# A look at density, mean nearest-neighbour distance and formation energy in crystals of space group Cm

What follows are the calculated density, mean nearest-neighbour distance and formation energy of 9 crystals of space group Cm. The method was LDA, and the program was VASP. No calculation was needed for the mean atomic mass. The chemical formula fixes it.

```
crystal      density (g/cm³)  mean nearest-neighbour distance (Å)  formation energy (eV/atom)  mean atomic mass (u)
Bi3SbTe4S2              7.44                               2.8909                     -0.2493                 132.3
TaWMoAs2P              11.42                               2.4955                     -0.4282                 106.9
GeSnS2                  5.07                               2.6206                     -0.4236                  63.9
Al4Cd2Se5S3             4.70                               2.4707                     -0.8936                  58.8
Ga3AlN4                 5.57                               1.9061                     -1.0401                  36.5
Al3B3Sb2N4              4.20                               1.7350                     -0.4845                  34.4
Al3B3As2N4              3.24                               1.6576                     -0.5184                  26.6
MgVPO6                  3.33                               1.6463                     -2.6779                  22.5
Al3B3P2N4               2.72                               1.6399                     -0.6540                  19.3
```

At the top of the formation energy scale sits Bi3SbTe4S2, with -0.2493 eV/atom. At the bottom sits MgVPO6, with -2.6779 eV/atom. As a rule, the mean nearest-neighbour distance is larger where the formation energy is higher. The tendency does not hold for Al3B3Sb2N4 and Al4Cd2Se5S3. Of the two, Al3B3Sb2N4 has the higher formation energy, at -0.4845 eV/atom compared with -0.8936 eV/atom. But its mean nearest-neighbour distance of 1.7350 Å is smaller than the 2.4707 Å of Al4Cd2Se5S3. On average, the formation energy is -1.2534 eV/atom for the 3 crystals that contain phosphorus. For the rest, it is -0.6016 eV/atom. Moving one element down its group yields the series Al3B3P2N4 -0.6540 eV/atom, Al3B3As2N4 -0.5184 eV/atom, Al3B3Sb2N4 -0.4845 eV/atom. The formation energy goes up every time.